For this sheet I ran PBE calculations in Quantum ESPRESSO on 10 crystals of space group R32 that contain magnesium. The table gives the resulting formation energy and band gap. I obtained the mean atomic mass from the formula of each crystal, not from the calculations.

```
crystal     formation energy (eV/atom)  band gap (eV)  mean atomic mass (u)
Mg5Pb                            -0.02            0.0                    55
LiMg2                            -0.03            0.0                    19
Mg5In                            -0.04            0.0                    39
Mg5Au                            -0.20            0.0                    53
Mg6AsP2Br3                       -0.77            0.7                    44
LiMgOs2O6                        -1.42            0.0                    51
MgGeO3                           -2.05            2.8                    29
Mg2SiCO6                         -2.23            4.2                    18
MgSiO3                           -2.57            4.9                    20
MgZrAl2O6                        -2.93            3.8                    27
```

The formation energy and the band gap tend to move in opposite directions: where the formation energy is higher, the band gap is mostly smaller. Not every pair follows this. For Mg6AsP2Br3 the formation energy is -0.77 eV/atom and for LiMgOs2O6 it is -1.42 eV/atom, so Mg6AsP2Br3 has the higher formation energy, yet the band gap of Mg6AsP2Br3, 0.7 eV, is larger than that of LiMgOs2O6, 0.0 eV. Of the crystals in the table, 5 contain oxygen. Their mean band gap is 3.1 eV, against 0.1 eV for the remaining ones.

Calculations of this kind do not show whether all of these crystals can be made, and some exist only on paper.